## Point defects in crystals that contain sulfur: distance to the site's neighbours and change in volume per atom

The table below lists the distance to the site's neighbours and change in volume per atom of 9 point defects in crystals that contain sulfur, all calculated with HSE06+D3 in VASP 6.6.1.

| crystal | crystal structure | defect | mean distance to neighbours (Å) | change in volume (%) |
|---|---|---|---|---|
| Bi2Te2S | R-3m | Sb-doped, cell of 35 atoms | 2.9760 | -0.230 |
| Sb2S3 | Pnma | As-doped, cell of 40 atoms | 2.6685 | 0.679 |
| P2S7 | P-1 | Cl-doped, cell of 36 atoms | 2.6238 | 3.206 |
| HgS | P3_221 | 16.7% Cd | 2.5526 | -2.335 |
| Sb2AsS2 | C2/m | Mn-doped, cell of 30 atoms | 2.5470 | -1.688 |
| SnS2 | P6_3mc | 25% Se | 2.5108 | -1.594 |
| SiS2 | Ibam | Br-doped, cell of 48 atoms | 2.4950 | 0.778 |
| GaS | R-3m | 7.14% Al | 2.3381 | -0.136 |
| Bi2S2O | P4/nmm | 25% Sb | 2.2592 | -2.193 |

The change in volume per atom ranges from -2.335 % for HgS with 16.7% Cd up to 3.206 % for Cl-doped P2S7. The change in volume per atom and the distance to the site's neighbours show no obvious connection across these crystals.